We calculated the densities of 13 crystals with the half-Heusler structure with r2SCAN in the unnamed code. The table collects the results. Mean atomic masses are taken from the formulas, not from the calculations.

```
crystal  mean atomic mass (u)  density (g/cm³)
ZrNiSn                   89.5              7.8
TiPdGe                   75.6              7.3
NiGeAs                   68.7              7.1
PtGeAs                  114.2             10.2
NiPtSi                   94.0             10.9
LuPtSb                  163.9             11.9
ScPtBi                  149.7             10.9
InAuPd                  139.4             11.1
CaGePb                  106.6              5.8
LaNiBi                  135.5              9.0
PdGeAs                   84.7              7.6
TiCoSb                   76.2              7.6
LiCuS                    34.2              4.0
```

As a tendency, a higher mean atomic mass is found together with a higher density. Compared with CaGePb, TiCoSb has the higher density (7.6 g/cm³ against 5.8 g/cm³), yet its mean atomic mass is lower, at 76.2 u against 106.6 u. Since density is mean atomic mass over volume per atom, the larger volume per atom of CaGePb (30.4 Å³, compared with 16.7 Å³ for TiCoSb) outweighs its heavier atoms and makes it less dense.